### Calculated maximum atomic spin moment and gap between filled and empty levels for point defects in crystals that contain selenium

The table lists maximum atomic spin moment and gap between filled and empty levels for 10 point defects in crystals that contain selenium, calculated with PBEsol in VASP. Relaxation was done separately, with PBE, ahead of these calculations.

```
crystal     crystal structure                                      defect  max. spin moment of an atom (μB)  gap between filled and empty levels (eV)
Sb2Se3                      –                             6.25% Ge, sheet                             0.158                                       0.1
LiInSe2                Pna2_1                In vacancy, cell of 31 atoms                             0.250                                       0.1
W2MoSeS5                    –           Bi-doped, sheet, cell of 27 atoms                             0.203                                       0.1
MoSe2                       –         Mo vacancy, sheet, cell of 35 atoms                             0.122                                       0.0
Cd3SeS2                  P3m1           Cd interstitial, cell of 25 atoms                             0.003                                       0.0
Ga2TeSe                     –  Ga-on-Se antisite, sheet, cell of 36 atoms                             0.137                                       0.0
ZnCdTeSe                  R3m                Cd vacancy, cell of 27 atoms                             0.001                                       0.0
PtSn2Se2S4                  –           Sb-doped, sheet, cell of 27 atoms                             0.130                                       0.0
Zn4SeS3                  P3m1  Zn vacancy (site 2 of 4), cell of 31 atoms                             0.000                                       0.0
Na2SeO4                  Fddd                Na vacancy, cell of 27 atoms                             0.083                                       0.0
```

Crystals with a larger maximum atomic spin moment mostly have a larger gap between filled and empty levels.